For 10 crystals that contain cadmium, we worked out the band gaps. The method was LAK, and the program was VASP 6.6.1. The table shows the values. Before these calculations, the structures had been relaxed with a different method, r2SCAN. The mean atomic mass is fixed by the formula. The calculations do not change it.

| crystal | structure | band gap (eV) | mean atomic mass (u) |
|---|---|---|---|
| ZnCdTe2 | R3m | 1.4 | 108.25 |
| MgCdHgTe3 | C222 | 1.1 | 120.02 |
| Cd2Pb3Se5 | C2/m | 1.0 | 124.13 |
| Cd3Te2S | Cm | 0.9 | 104.08 |
| CdSb | Pbca | 0.5 | 117.09 |
| CdPt3 | Cu3Au type | 0.0 | 174.41 |
| Zn2Cd2TeS3 | Pmmm | 0.0 | 72.42 |
| Cd2Cu2N | P4/mmm | 0.0 | 73.18 |
| Cd4PbSe2S3 | I4mm | 0.0 | 91.10 |
| Zr10ZnCdPb6 | P-31m | 0.0 | 129.62 |

Of the crystals in the table, 4 contain tellurium. On average, their band gap is 0.8 eV. For the remaining ones it is 0.2 eV. In this table, the mean atomic mass and the band gap do not seem to be related.